## Calculated density and mean nearest-neighbour distance for crystals that contain molybdenum

I ran LDA calculations in Quantum ESPRESSO for 10 crystals that contain molybdenum, and the table gives their density and mean nearest-neighbour distance. Unlike the other columns, the mean atomic mass follows from the formula alone and needs no calculation.

```
crystal             density (g/cm³)  mean atomic mass (u)  mean nearest-neighbour distance (Å)
Nb3Mo (Fm-3m)                  9.42                 93.67                               2.7784
Zr2Mo3N5 (R-3m)                8.65                 54.03                               2.1614
Mo3Si (Pm-3n)                  9.30                 78.98                               2.4877
Mo6C5 (C2/m)                   8.84                 57.80                               2.0660
MoTeSe (P-6m2)                 7.77                100.84                               2.6028
MoTeS (P-3m1)                  6.94                 85.20                               2.4982
MoTeS (F-43m)                  6.65                 85.20                               2.4933
CrMoP2 (P-3m1)                 6.79                 52.47                               2.3276
MoS2 (R3m)                     5.26                 53.36                               2.3800
Hf3Ti2MoN6 (P-62m)            11.11                 67.60                               2.1482
```

Crystals with a larger mean nearest-neighbour distance mostly have a higher mean atomic mass as well. Against this trend, CrMoP2 has a mean atomic mass of 52.47 u, which is lower than the 57.80 u of Mo6C5, although its mean nearest-neighbour distance of 2.3276 Å is larger than the 2.0660 Å of Mo6C5. At the top of the mean nearest-neighbour distance range is Nb3Mo with 2.7784 Å, and at the bottom is Mo6C5 with 2.0660 Å. The volumes calculated with LDA tend to be slightly smaller than measured, so the densities are slightly overestimated.